We calculated the densities of states near the Fermi level of 8 crystals that contain zirconium with vdW-DF-cx, using Quantum ESPRESSO 7.5. The table collects the results. Structure relaxation was done separately, with PBE. Mean atomic mass is given for reference. It is determined by the formula, not computed.

```
crystal     structure  mean atomic mass (u)  DOS within 0.2 eV of the Fermi level (states/eV per atom)
ZrTaC2           R-3m                    74                                                        0.3
ZrTiSi2        Pmc2_1                    49                                                        0.3
ZrTaGe2          R-3m                   104                                                        0.6
ZrV2      cubic Laves                    64                                                        2.0
ZrTaSi2        Pmc2_1                    82                                                        0.4
ZrVSi2         Pmc2_1                    50                                                        0.7
ZrHfNbN3         I4mm                    67                                                        0.4
Zr3HfN4          Cmmm                    64                                                        0.3
```

No clear link between the density of states near the Fermi level and the mean atomic mass shows up in these rows.